**Calculated elastic constant C13 and maximum zone-centre phonon frequency without LO shift of crystals of space group P4/mmm that contain ruthenium**

Consider the 14 crystals of space group P4/mmm that contain ruthenium in the table below, whose elastic constant C13 and maximum zone-centre phonon frequency without LO shift have been obtained from MACE-MPA-0 calculations run in MACE 0.3.16.

| crystal | C13 (GPa) | max. phonon at Γ, no LO shift (cm⁻¹) |
|---|---|---|
| RuWN2 | 283.1 | 258 |
| NiRu | 203.5 | 169 |
| Ta3Ru2W | 187.8 | 179 |
| TiTa2Ru3 | 172.7 | 259 |
| Co2NiRuSi8 | 166.1 | 366 |
| HfRu2PbO6 | 158.2 | 767 |
| Al2CuRu3 | 156.8 | 297 |
| NbRu2PbO6 | 155.4 | 858 |
| Co2PtRuSi8 | 153.9 | 353 |
| Co2PdRuSi8 | 152.9 | 361 |
| La2AlRuO6 | 138.2 | 735 |
| Ba2NbRuO6 | 113.8 | 568 |
| Sr2TaRuO6 | 106.9 | 657 |
| CaRuSO2 | 40.2 | 634 |

Of all the crystals in the table, RuWN2 has the highest elastic constant C13, 283.1 GPa, and CaRuSO2 the lowest, 40.2 GPa. If we order the crystals by elastic constant C13, the maximum zone-centre phonon frequency without LO shift mostly decreases along the list, so a higher elastic constant C13 tends to come with a lower maximum zone-centre phonon frequency without LO shift. A case that runs against it is HfRu2PbO6, whose elastic constant C13 of 158.2 GPa exceeds the 152.9 GPa of Co2PdRuSi8, while its maximum zone-centre phonon frequency without LO shift of 767 cm⁻¹ is higher than the value for Co2PdRuSi8, 361 cm⁻¹. Likewise, NbRu2PbO6 has a higher elastic constant C13 than Ba2NbRuO6 (155.4 GPa versus 113.8 GPa), but its maximum zone-centre phonon frequency without LO shift is higher, with 858 cm⁻¹ for NbRu2PbO6 compared with 568 cm⁻¹ for Ba2NbRuO6.